# Table of volume per atom, density of states near the Fermi level and density for crystals of space group Pm-3n

The table covers 11 crystals of space group Pm-3n. Their volume per atom, density of states near the Fermi level and density were obtained from calculations with r2SCAN in the unnamed code. No calculation is involved in the mean atomic mass. It is fixed by the formula.

| crystal | volume per atom (Å³) | mean atomic mass (u) | DOS within 0.2 eV of the Fermi level (states/eV per atom) | density (g/cm³) |
|---|---|---|---|---|
| Cr3Si | 11.2 | 46.0 | 0.65 | 6.800 |
| V3Co | 12.3 | 52.9 | 0.64 | 7.152 |
| V3Ni | 12.5 | 52.9 | 1.39 | 7.053 |
| V | 13.5 | 50.9 | 1.11 | 6.263 |
| V3Pd | 13.7 | 64.8 | 1.50 | 7.879 |
| V3Al | 13.7 | 45.0 | 1.82 | 5.460 |
| V3Pt | 13.7 | 87.0 | 1.31 | 10.556 |
| OsMo3 | 15.3 | 119.5 | 0.97 | 12.943 |
| Mo3Sn | 16.5 | 101.6 | 0.57 | 10.216 |
| Ta3Rh | 17.0 | 161.4 | 0.44 | 15.811 |
| Ta3Au | 17.7 | 185.0 | 1.38 | 17.372 |

Ta3Au marks the upper end of the volume per atom range with 17.7 Å³, and Cr3Si the lower end with 11.2 Å³. Across the table, volume per atom and mean atomic mass largely rise together. The trend does not hold for V3Al compared with V3Co. With a volume per atom of 13.7 Å³ against 12.3 Å³, V3Al still has the lower mean atomic mass, 45.0 u against 52.9 u.